## Band gap, mean nearest-neighbour distance and electron affinity across single layers

This entry collects the band gap, mean nearest-neighbour distance and electron affinity of 15 single layers. All values come from PBEsol calculations run in GPAW 26.7.0.

| crystal | band gap (eV) | mean nearest-neighbour distance (Å) | electron affinity (eV) |
|---|---|---|---|
| BiSbI2Br4 | 2.4 | 2.866 | 4.1 |
| HgBr2 | 2.2 | 2.643 | 4.7 |
| Al3BN4 | 3.0 | 1.621 | 2.5 |
| HfMoSnS6 | 0.2 | 2.450 | 5.5 |
| SbAsI6 | 2.1 | 2.874 | 4.0 |
| AlB3P4 | 1.4 | 1.915 | 3.9 |
| Si3As2P | 1.4 | 2.324 | 4.0 |
| KI | 4.1 | 3.454 | 1.7 |
| Na2ReI6 | 0.9 | 2.821 | 5.2 |
| ZrHfSe3S | 0.4 | 2.598 | 5.3 |
| BP | 0.9 | 1.849 | 4.3 |
| CdBr2 | 3.3 | 2.767 | 3.8 |
| GeBr2 | 2.2 | 2.796 | 4.2 |
| Zr3HfS12 | 1.0 | 2.336 | 5.0 |
| ZrHfSnSe5S | 0.5 | 2.607 | 5.3 |

No crystal here exceeds HfMoSnS6 in electron affinity, and none falls below KI, whose value of 1.7 eV compares with 5.5 eV for HfMoSnS6. Crystals with a larger band gap tend to have a smaller electron affinity, though the trend is not strict. Compare BiSbI2Br4 with AlB3P4. The former has the larger band gap, 2.4 eV against 1.4 eV, but its electron affinity is larger, 4.1 eV against 3.9 eV. Separating out the 4 crystals that contain hafnium gives a mean electron affinity of 5.3 eV for that group and 3.9 eV for the remainder.